For 8 crystals of three elements, the densities of states near the Fermi level were calculated with LDA using Elk and are given below. The geometries were taken from an earlier relaxation with PBE. No calculation is involved in the mean atomic mass, which is given by the formula of each crystal.

```
crystal	structure	mean atomic mass (u)	DOS within 0.2 eV of the Fermi level (states/eV per atom)
TaSiC2	P6_3mc	58.3	0.348
CoNi3Sn4	R3	88.7	0.632
LiCuH2	P4/mmm	18.1	0.072
LaRu2Si2	I4/mmm	79.4	0.444
BaMo2As2	I4/mmm	95.8	0.686
MoSiGe	I4mm	65.6	0.153
Ni3AgBi	P-6m2	98.6	0.760
Hf2NbN2	R3m	95.6	0.371
```

A higher mean atomic mass is in general accompanied by a higher density of states near the Fermi level. The tendency is not followed by MoSiGe and TaSiC2. Although the mean atomic mass of MoSiGe is higher (65.6 u against 58.3 u), its density of states near the Fermi level is lower than that of TaSiC2 (0.153 states/eV per atom against 0.348 states/eV per atom). Although the mean atomic mass is almost equal for BaMo2As2 (95.8 u) and Hf2NbN2 (95.6 u), the density of states near the Fermi level differs markedly, being 0.686 states/eV per atom and 0.371 states/eV per atom respectively. Among the crystals listed, Ni3AgBi has the highest density of states near the Fermi level, at 0.760 states/eV per atom, and LiCuH2 the lowest, at 0.072 states/eV per atom.